### Table of band gaps for crystals of space group R-3m

We calculated the band gaps of 9 crystals of space group R-3m with optB86b-vdW in VASP. The table reports the results. Before these calculations, the structures were relaxed with PBE. No calculation enters the mean atomic mass. It is derived from the formula of each crystal.

| crystal | mean atomic mass (u) | band gap (eV) |
|---|---|---|
| KYF4 | 34.00 | 7.07 |
| Sr2TiSnO6 | 43.78 | 2.42 |
| ScAlN2 | 24.99 | 0.80 |
| Pb5TeS4 | 129.18 | 0.54 |
| Sc4InN5 | 36.47 | 0.48 |
| Sc4GaN5 | 31.96 | 0.39 |
| Sc4AlN5 | 27.68 | 0.18 |
| CuPdGe4 | 76.75 | 0.00 |
| Ta5C2N3 | 97.08 | 0.00 |

Consider Sc4AlN5 0.18 eV, Sc4GaN5 0.39 eV, Sc4InN5 0.48 eV. These crystals differ in a single element from one group, and their band gap grows with every step down the group. No clear trend links the band gap to the mean atomic mass here. Averaged over the 5 crystals that contain nitrogen, the band gap is 0.37 eV. For the remaining crystals the mean is 2.51 eV.